## A comparison of formation energy, Young's modulus, density and minimum direct gap in crystals with the cubic perovskite structure

Calculations with PBE in GPAW 26.7.0 provided the formation energy, Young's modulus, density and minimum direct gap of 7 crystals with the cubic perovskite structure, which are presented in the following table.

| crystal | formation energy (eV/atom) | Young's modulus (GPa) | density (g/cm³) | minimum direct gap (eV) |
|---|---|---|---|---|
| RbGeBr3 | −1.171 | 30.55 | 3.8 | 0.6 |
| SnPbO3 | −1.331 | 206.39 | 8.9 | 2.2 |
| RbPbBr3 | −1.340 | 19.78 | 4.1 | 1.7 |
| CsPbBr3 | −1.397 | 21.05 | 4.4 | 1.7 |
| GeSiO3 | −1.632 | 325.28 | 5.2 | 2.5 |
| SiPbO3 | −1.707 | 293.28 | 8.9 | 3.2 |
| SrZrO3 | −3.262 | 228.07 | 5.2 | 3.6 |

The data suggest a general tendency: where the Young's modulus is higher, the minimum direct gap is usually larger too. GeSiO3 and SrZrO3 go against this tendency. GeSiO3 has the higher Young's modulus of the two (325.28 GPa against 228.07 GPa). Yet its minimum direct gap is smaller: 2.5 eV against 3.6 eV. Among the crystals in the table, GeSiO3 has the highest Young's modulus, at 325.28 GPa, and RbPbBr3 has the lowest Young's modulus, at 19.78 GPa. The 3 crystals that contain bromine have a mean Young's modulus of 23.79 GPa, compared with 263.25 GPa for the remaining ones.